**Computed layer spacing, work function and density of states near the Fermi level for sheets that contain tellurium**

The layer spacing, work function and density of states near the Fermi level of 6 sheets that contain tellurium were computed with PBE+D3(BJ). Quantum ESPRESSO 7.5 was used for all runs, and the table shows the results.

| crystal | form | layer spacing (Å) | work function (eV) | DOS within 0.2 eV of the Fermi level (states/eV per atom) |
|---|---|---|---|---|
| CuTe | 3 layers | 6.8477 | 4.411 | 0.366 |
| SiTe2 | 2 layers | 6.5657 | 4.732 | 0.469 |
| Ge2P2Te | parallel, P over P | 10.8463 | 4.911 | 0.265 |
| As2TeC2 | 2 layers | 9.1819 | 4.643 | 0.216 |
| B2TeS2 | turned 180°, S over S | 10.0199 | 3.709 | 0.285 |
| In2Te3 | 2 layers | 9.3605 | 5.180 | 0.361 |

Crystals with a higher density of states near the Fermi level mostly have a smaller layer spacing. Compare B2TeS2 with As2TeC2. The density of states near the Fermi level is 0.285 states/eV per atom for B2TeS2 and 0.216 states/eV per atom for As2TeC2. The layer spacing is 10.0199 Å for B2TeS2 and 9.1819 Å for As2TeC2, so it is larger for the crystal with the higher density of states near the Fermi level. The largest layer spacing belongs to Ge2P2Te, at 10.8463 Å. The smallest belongs to SiTe2, at 6.5657 Å. Compare CuTe (density of states near the Fermi level 0.366 states/eV per atom, layer spacing 6.8477 Å) with In2Te3 (density of states near the Fermi level 0.361 states/eV per atom, layer spacing 9.3605 Å). The densities of states near the Fermi level nearly match, the layer spacings do not.